The values of effective electron mass, band gap and effective hole mass in the table come from LDA calculations in CP2K on 8 crystals that contain magnesium. A relaxation with PBE+D3(BJ) precedes these calculations and fixes the structures.

\begin{tabular}{lrrr}
\hline
crystal & electron mass (mₑ) & band gap (eV) & hole mass (mₑ) \\
\hline
Mg2CdSn3O6 (P4mm) & 0.61 & 0.50 & 1.23 \\
MgSn5O6 (Pm) & 0.36 & 0.58 & 0.99 \\
MgSn5O6 (Cm) & 0.32 & 0.74 & 0.84 \\
MgSn3O4 (P4mm) & 0.44 & 0.98 & 1.13 \\
MgZnSn2O4 (P4/nmm) & 0.40 & 1.34 & 0.69 \\
MgZnSn2O4 (P4mm) & 0.50 & 1.38 & 1.26 \\
Mg2PbI6 (R3m) & 0.49 & 2.31 & 1.19 \\
CaMg2I6 (C2/m) & 0.30 & 3.31 & 0.62 \\
\hline
\end{tabular}

Sorting by the band gap leaves the effective electron mass without any clear pattern. The band gap ranges from 0.50 eV for Mg2CdSn3O6 to 3.31 eV for CaMg2I6.

LDA usually gives band gaps smaller than those found in measurements.